**Calculated effective hole mass, birefringence, electronic permittivity and mean nearest-neighbour distance for a set of crystals of three elements**

The following table presents the effective hole mass, birefringence, electronic permittivity and mean nearest-neighbour distance of 8 crystals of three elements, as calculated with r2SCAN using the unnamed code.

| crystal | structure | hole mass (mₑ) | birefringence, extraordinary less ordinary index | electronic relative permittivity | mean nearest-neighbour distance (Å) |
|---|---|---|---|---|---|
| Rb2PtCl6 | Fm-3m | 2.8 | 0.00 | 3.1 | 2.6019 |
| ScAlO3 | R-3c | 0.9 | -0.09 | 4.2 | 1.9111 |
| Al4AsP3 | R3m | 0.4 | 0.00 | 7.5 | 2.3805 |
| ThPbBr6 | P-31c | 0.7 | 0.04 | 4.0 | 2.8736 |
| B4AsP3 | R3m | 0.3 | 0.01 | 8.9 | 1.9701 |
| MgZnSe2 | R3m | 0.4 | -0.05 | 5.2 | 2.4905 |
| ScNbO4 | I4_1/a | 1.9 | -0.13 | 5.2 | 1.9296 |
| Zn6Se5S | P31m | 0.4 | 0.02 | 6.2 | 2.4041 |

The largest effective hole mass in the table belongs to Rb2PtCl6, with 2.8 mₑ. The smallest effective hole mass is that of B4AsP3, with 0.3 mₑ. A larger effective hole mass is, for the most part, accompanied by a lower electronic permittivity. One deviation concerns ScNbO4 and ThPbBr6. The effective hole mass is larger for ScNbO4, at 1.9 mₑ against 0.7 mₑ, but the electronic permittivity of ScNbO4, 5.2, is higher than that of ThPbBr6, 4.0.